**A table of Fermi velocity and density of states near the Fermi level for crystals of space group I4mm**

Using FLEUR with PBEsol, the Fermi velocity and density of states near the Fermi level were calculated for 9 crystals of space group I4mm, and the table below gives the values. Derived from the formula alone, the mean atomic mass is not a calculated result.

| crystal | mean Fermi velocity (×10⁵ m/s) | DOS within 0.2 eV of the Fermi level (states/eV per atom) | mean atomic mass (u) |
|---|---|---|---|
| WSiGe | 5.00 | 0.2 | 95 |
| FeCoNi | 1.77 | 1.3 | 58 |
| TiAlAg | 3.79 | 0.5 | 61 |
| CoNiCu | 3.27 | 0.9 | 60 |
| NbWMo | 8.06 | 0.4 | 124 |
| TiNbMo | 3.25 | 1.4 | 79 |
| NbVMo | 4.57 | 1.0 | 80 |
| NiCuRu | 2.91 | 1.2 | 74 |
| TaWGe | 4.66 | 0.7 | 146 |

In most cases, a crystal with a higher density of states near the Fermi level has a lower Fermi velocity. For NbWMo and WSiGe the tendency does not hold. With 0.4 states/eV per atom, the density of states near the Fermi level of NbWMo is higher than the 0.2 states/eV per atom of WSiGe, yet its Fermi velocity, 8.06 ×10⁵ m/s, is higher than 5.00 ×10⁵ m/s. At one end of the range lies NbWMo, with a Fermi velocity of 8.06 ×10⁵ m/s. At the other lies FeCoNi, with 1.77 ×10⁵ m/s.